Data on silver-doped crystals that contain nitrogen: distance to the site's neighbours, substitution energy and change in volume per atom

This table gives distance to the site's neighbours, substitution energy and change in volume per atom for 7 silver-doped crystals that contain nitrogen. They were computed in UPET 0.3.1 at the PET-OMat-S level.

```
crystal    crystal structure                                                               defect  mean distance to neighbours (Å)  substitution energy (eV)  change in volume (%)
MgGePb2N4                I-4                                           Ag-doped, cell of 32 atoms                             2.26                     3.420                   1.0
MgCN2                   R-3m                                           Ag-doped, cell of 64 atoms                             2.44                     4.644                   1.5
Ga2CdGeN4                I-4  Ag-doped, +1.5% biaxial strain in the (001) plane, cell of 32 atoms                             2.25                     1.865                  -0.1
CuBC4N4                P-43m                                           Ag-doped, cell of 40 atoms                             2.23                     0.825                   4.4
InN                 wurtzite                                           Ag-doped, cell of 36 atoms                             2.26                     3.878                   0.1
ZrN                rock salt                                           Ag-doped, cell of 54 atoms                             2.42                     4.811                   0.5
Cu3N               ReO3 type                                           Ag-doped, cell of 32 atoms                             2.07                     0.711                   1.8
```

Ag-doped ZrN has the highest substitution energy, 4.811 eV, while Ag-doped Cu3N has the lowest, 0.711 eV. Where the distance to the site's neighbours is larger, the substitution energy is mostly higher too. The tendency does not hold for Ag-doped MgCN2 and Ag-doped ZrN. Although the distance to the site's neighbours of Ag-doped MgCN2, 2.44 Å, is larger than that of Ag-doped ZrN, 2.42 Å, its substitution energy of 4.644 eV is lower than the 4.811 eV of Ag-doped ZrN. Although their distances to the site's neighbours are close (2.25 Å for Ag-doped Ga2CdGeN4, 2.26 Å for Ag-doped InN), the substitution energy of Ag-doped Ga2CdGeN4 is 1.865 eV and that of Ag-doped InN is 3.878 eV.

Each defect is neutral, and its energy assumes that atoms are exchanged with the pure elements.